# Fermi velocity, volume per atom and density of states near the Fermi level of crystals of two elements

The table lists Fermi velocity, volume per atom and density of states near the Fermi level for 8 crystals of two elements, calculated with rev-vdW-DF2 in VASP 6.6.1.

| crystal | mean Fermi velocity (×10⁵ m/s) | volume per atom (Å³) | DOS within 0.2 eV of the Fermi level (states/eV per atom) |
|---|---|---|---|
| CaGe2 (I4/mmm) | 5.718 | 24.25 | 0.5 |
| HfSi2 (fluorite) | 4.316 | 20.23 | 0.8 |
| Pt2Sn (I4/mmm) | 10.266 | 19.45 | 0.4 |
| MoS2 (CdI2 type) | 3.836 | 17.56 | 0.4 |
| RuS2 (CdI2 type) | 2.262 | 16.63 | 1.3 |
| TiZn3 (Fm-3m) | 3.450 | 14.59 | 0.5 |
| Ru3Mo (Pmmm) | 4.299 | 14.12 | 1.0 |
| CuO2 (Fmmm) | 2.332 | 12.63 | 0.7 |

As a tendency, Fermi velocity is higher in crystals whose volume per atom is larger. One exception: RuS2, with volume per atom 16.63 Å³, has a Fermi velocity of 2.262 ×10⁵ m/s, while Ru3Mo, with volume per atom 14.12 Å³, has 4.299 ×10⁵ m/s. So RuS2 has the larger volume per atom but its Fermi velocity is lower. The volume per atom of CaGe2, 24.25 Å³, is the largest in the table. That of CuO2, 12.63 Å³, is the smallest.